# Calculated surface energy, mean nearest-neighbour distance and density of states near the Fermi level for films that contain palladium

The table below lists the surface energy, mean nearest-neighbour distance and density of states near the Fermi level of 11 films that contain palladium, all calculated with PBE in Quantum ESPRESSO.

```
crystal	crystal structure	film	surface energy (J/m²)	mean nearest-neighbour distance (Å)	DOS within 0.2 eV of the Fermi level (states/eV per atom)
PdTe2(10-10)	CdI2 type	14.1 Å	0.4	2.6897	0.4
PdPtSn8(100)	C222	13.1 Å	0.7	2.7470	0.5
NiPdBi2(11-20)	P-3m1	8.5 Å	0.7	2.6795	0.6
AuPdSn2(11-20)	P-3m1	8.4 Å	0.8	2.7464	0.5
Pd2SiGe(001)	P2_1/m	6.3 Å	1.1	2.4545	0.6
NiPdGe(100)	P4/nmm	3.6 Å	1.4	2.4461	0.5
PdPt(110)	I4_1/amd	7.0 Å	1.7	2.6742	2.0
NiPd(100)	Pmmn	9.4 Å	1.8	2.4978	1.8
PdPtSi2(010)	Pmc2_1	12.2 Å	1.9	2.4170	0.4
NbPd2MoSi2(100)	Pmn2_1	3.7 Å	1.9	2.4459	0.7
NiPdB(100)	Pmn2_1	6.1 Å	2.0	1.9834	0.6
```

Among these crystals, PdTe2(10-10) has the lowest surface energy, 0.4 J/m², while NiPdB(100) has the highest surface energy, 2.0 J/m². Most crystals with a larger mean nearest-neighbour distance show a lower surface energy, but this holds as a tendency rather than a rule. Compare PdPt(110) with Pd2SiGe(001). Although PdPt(110) has a larger mean nearest-neighbour distance (2.6742 Å versus 2.4545 Å), its surface energy is higher (1.7 J/m² versus 1.1 J/m²). A similar mean nearest-neighbour distance does not mean a similar surface energy. Pd2SiGe(001) and NbPd2MoSi2(100) have 2.4545 Å and 2.4459 Å for the mean nearest-neighbour distance, but 1.1 J/m² and 1.9 J/m² for the surface energy.